The following table contains calculated values of minimum direct gap and electron affinity for 7 films with (110) faces. The calculations were carried out in Quantum ESPRESSO with WC. The crystal structures used here had been relaxed beforehand with a different method, PBE.

| crystal | crystal structure | film | minimum direct gap (eV) | electron affinity (eV) |
|---|---|---|---|---|
| BP(110) | zinc blende | 8.0 Å | 1.10 | 5.18 |
| SiGe(110) | zinc blende | 4.0 Å, H-capped | 2.08 | 2.94 |
| AlP(110) | zinc blende | 5.8 Å | 0.53 | 5.20 |
| LiGaS2(110) | I-42d | 10.0 Å | 2.64 | 3.65 |
| TiO2(110) | I4_1/amd | 6.7 Å | 2.20 | 4.36 |
| InP(110) | zinc blende | 12.6 Å | 0.92 | 4.25 |
| InN(110) | zinc blende | 7.1 Å | 0.65 | 4.72 |

For LiGaS2(110), the minimum direct gap is largest in the table, at 2.64 eV. For AlP(110), it is smallest, at 0.53 eV. In general, the electron affinity tends to be smaller where the minimum direct gap is larger. This is a tendency, not a strict rule. The trend does not hold everywhere. Compared with InP(110), BP(110) has a larger minimum direct gap (1.10 eV against 0.92 eV), but its electron affinity is larger (5.18 eV against 4.25 eV). The table can be split into the 3 crystals that contain phosphorus and the rest. The mean minimum direct gap is 0.85 eV for the first group and 1.89 eV for the second.